This section records the volume per atom and density calculated for 7 crystals of space group Pm. All values came from PBEsol calculations carried out in VASP 6.6.1.

| crystal | volume per atom (Å³) | density (g/cm³) |
|---|---|---|
| Al3In2B3N8 | 9.646 | 4.896 |
| ZrTaSi2 | 16.077 | 8.479 |
| Si7Sn | 21.556 | 3.036 |
| Zn5HgSe6 | 23.406 | 5.920 |
| Al3In5Sb5P3 | 28.839 | 4.883 |
| Sn4Te3S | 29.574 | 6.244 |
| Cd4Te3Se | 32.665 | 5.792 |

- Across these crystals, the volume per atom varied without any evident pattern with respect to the density.
- For each crystal, the mean atomic mass in u was divided by the volume per atom in Å³, and the result was multiplied by 1.6605 to express the density in g/cm³.
- Of the crystals in the table, Cd4Te3Se had the largest volume per atom, at 32.665 Å³, and Al3In2B3N8 the smallest, at 9.646 Å³.